Calculated values of the density, minimum direct gap and volume per atom are reported here for 19 crystals that contain mercury. All calculations were carried out in Quantum ESPRESSO at the LDA level.

```
crystal,structure,density (g/cm³),minimum direct gap (eV),volume per atom (Å³)
Cs2HgF4,I4/mmm,6.23,3.370,20.65
MgHgO2,R-3m,8.36,2.272,12.76
HgH2,rutile,8.34,2.206,13.45
CsHgAs3O6,R3,5.20,1.889,18.99
KHgAs3O6,R3,4.60,1.747,18.39
Cd2HgF6,Immm,7.75,1.736,12.84
Be3HgSe2S2,Pmm2,5.36,1.478,17.42
Mg4CdHgO6,P2/m,6.73,1.445,10.40
HgAl2Se4,I-4,5.55,1.421,24.39
ZnHgF4,Cmmm,7.05,1.084,13.42
BeHgS2,R3m,6.08,0.758,18.68
HgPbSeS,P3m1,7.20,0.713,29.92
HgTe,P3_121,9.53,0.599,28.58
Zn2HgS3,P3m1,5.80,0.596,20.42
Cd4HgSeS4,I-4m2,5.80,0.434,24.54
MgZnHgTe3,P3m1,6.03,0.397,30.89
Cd3HgTe4,P-4m2,6.57,0.189,33.09
MgHgSe2,P3m1,5.96,0.184,26.65
Cd3HgTe4,P-43m,6.54,0.175,33.25
```

For HgTe a density of 9.53 g/cm³ was obtained, the highest in the set, and for KHgAs3O6 one of 4.60 g/cm³, the lowest. Across these crystals, the density gives no clear indication of the volume per atom. Density equals the mean atomic mass divided by the volume per atom. A factor of 1.6605 is applied to convert from u per Å³ to g/cm³. A clear difference in volume per atom is found between BeHgS2 (18.68 Å³) and MgZnHgTe3 (30.89 Å³), despite a nearly identical density of 6.08 g/cm³ and 6.03 g/cm³.